The table lists the band gap and mean nearest-neighbour distance of 20 films that contain caesium, calculated with PBEsol in VASP.

| crystal | crystal structure | film | band gap (eV) | mean nearest-neighbour distance (Å) |
|---|---|---|---|---|
| CsRb2K3Br6(11-20) | – | 7 Å, Rb at the surface | 3.891 | 3.20 |
| CsK3Na2Br6(11-20) | – | 7 Å, Na at the surface | 3.828 | 3.03 |
| Cs2MgCdBr6(10-10) | P-3m1 | 6.6 Å | 3.517 | 2.86 |
| CsK3Tl2Br6(11-20) | – | 7 Å, Tl at the surface | 3.371 | 3.18 |
| CsI(110) | – | 10 Å, Cs at the surface | 3.341 | 3.86 |
| CsLuS2(11-20) | P6_3/mmc | 3.9 Å | 2.949 | 2.77 |
| CsCdBr3(10-10) | P6_3/mmc | 19.8 Å | 2.937 | 2.95 |
| CsPbI3(010) | Pnma | 9.5 Å | 2.696 | 3.18 |
| CsSbO2(001) | C2/c | 4.7 Å | 2.466 | 2.17 |
| Cs2SnBrCl5(100) | I4mm | 14.8 Å | 2.340 | 2.72 |
| Cs2TiCl6(111) | Fm-3m | 11.8 Å | 2.316 | 2.61 |
| CsPbBr3(100) | I4/mcm | 16.2 Å | 2.086 | 3.04 |
| CsAuO(100) | Cmcm | 11.6 Å | 1.294 | 2.30 |
| Cs5Sr2Sb3(100) | I4/mmm | 11.7 Å | 0.192 | 3.57 |
| CsC8(10-10) | P6/mmm | 12.9 Å | 0.000 | 1.63 |
| CsFe2SiAs(100) | I4mm | 3.7 Å | 0.000 | 2.52 |
| CsRb3Ba2(010) | – | 13 Å, Ba at the surface | 0.000 | 4.69 |
| Cs2SnPbTe4(100) | – | 7 Å, Cs at the surface | 0.000 | 3.12 |
| CsFe2As2(101) | I4/mmm | 3.6 Å | 0.000 | 2.56 |
| CsRb(010) | P2_1/m | 21.0 Å | 0.000 | 4.95 |

The band gap does not follow the mean nearest-neighbour distance in any evident manner here. The mean nearest-neighbour distance hardly distinguishes CsK3Na2Br6(11-20) from CsPbBr3(100), at 3.03 Å and 3.04 Å, whereas the band gap differs clearly: 3.828 eV against 2.086 eV.